**Calculated band gap and mean nearest-neighbour distance of sheets that contain oxygen**

I calculated the band gap and mean nearest-neighbour distance for 10 sheets that contain oxygen with LDA, using VASP 6.6.1, and list the results below.

```
crystal            form  band gap (eV)  mean nearest-neighbour distance (Å)
ReMoO6     single layer           0.00                                1.794
MoTeO6     single layer           0.00                                1.816
NiO        single layer           0.00                                1.850
CuO        single layer           0.00                                1.912
IrO2       single layer           0.00                                2.000
MgGeSn2O4  single layer           2.44                                2.039
NbO2           3 layers           0.00                                2.052
MgSn3O4    single layer           2.47                                2.054
MgPb2O3    single layer           2.65                                2.073
ZrO2       single layer           4.48                                2.095
```

Crystals with a larger band gap mostly have a larger mean nearest-neighbour distance as well. MgGeSn2O4 goes against this. Its band gap is larger than that of NbO2 (2.44 eV against 0.00 eV), yet its mean nearest-neighbour distance is smaller (2.039 Å against 2.052 Å).